# Films that contain phosphorus: ionisation energy and minimum direct gap

For each of 7 films that contain phosphorus, the table gives ionisation energy and minimum direct gap. Values are results of SCAN calculations carried out with VASP. The crystal structures had been relaxed with r2SCAN before these calculations.

```
crystal	crystal structure	film	ionisation energy (eV)	minimum direct gap (eV)
AlIn2As2P(010)	Imm2	6.2 Å	5.218	1.20
In2AsP(11-20)	R3m	8.5 Å	5.264	1.30
Al2BAsP2(100)	Imm2	5.5 Å	5.589	0.59
B3AsP2(11-20)	P3m1	9.8 Å	5.637	1.12
AlIn2AsP2(010)	Cm	4.1 Å	5.717	2.21
B3P2N(100)	Imm2	6.0 Å	5.805	1.60
BiPO4(001)	Cmcm	14.4 Å	7.538	4.17
```

Crystals with a higher ionisation energy tend to have a larger minimum direct gap as well, though not in every case. The tendency does not hold for Al2BAsP2(100) compared with AlIn2As2P(010). With a higher ionisation energy (5.589 eV, against 5.218 eV for AlIn2As2P(010)), Al2BAsP2(100) has a smaller minimum direct gap, 0.59 eV against 1.20 eV. The mean minimum direct gap is 1.10 eV over the 3 crystals that contain boron and 2.22 eV over all other entries.